**Films that contain oxygen compared by minimum direct gap, electron affinity and ionisation energy**

What follows is a table of 7 films that contain oxygen. For each, the minimum direct gap, electron affinity and ionisation energy come from calculations with r2SCAN+D4, carried out in VASP. These calculations start from structures that had already been relaxed, using PBE rather than the method applied here.

| crystal | crystal structure | film | minimum direct gap (eV) | electron affinity (eV) | ionisation energy (eV) |
|---|---|---|---|---|---|
| Li2SO4(100) | P2_1/c | 8.1 Å | 6.605 | 1.0 | 7.57 |
| Al2O3(0001) | R-3c | 8.8 Å | 5.501 | 1.5 | 6.94 |
| SiO2(001) | P4_12_12 | 10.7 Å | 4.248 | 4.2 | 8.46 |
| MgO(110) | zinc blende | 9.8 Å | 3.638 | 2.4 | 5.80 |
| Mg3ZnO4(11-20) | P3m1 | 8.2 Å | 2.772 | 2.9 | 5.68 |
| LaCuSO(100) | P4/nmm | 8.0 Å | 2.087 | 2.2 | 4.06 |
| CdO(110) | zinc blende | 7.3 Å | 0.901 | 5.0 | 5.92 |

Crystals with a larger minimum direct gap tend to have a smaller electron affinity. One exception is SiO2(001). Its minimum direct gap of 4.248 eV is larger than the 2.087 eV of LaCuSO(100), but its electron affinity, at 4.2 eV, is larger than that of LaCuSO(100), at 2.2 eV. The minimum direct gap ranges from 0.901 eV for CdO(110) up to 6.605 eV for Li2SO4(100).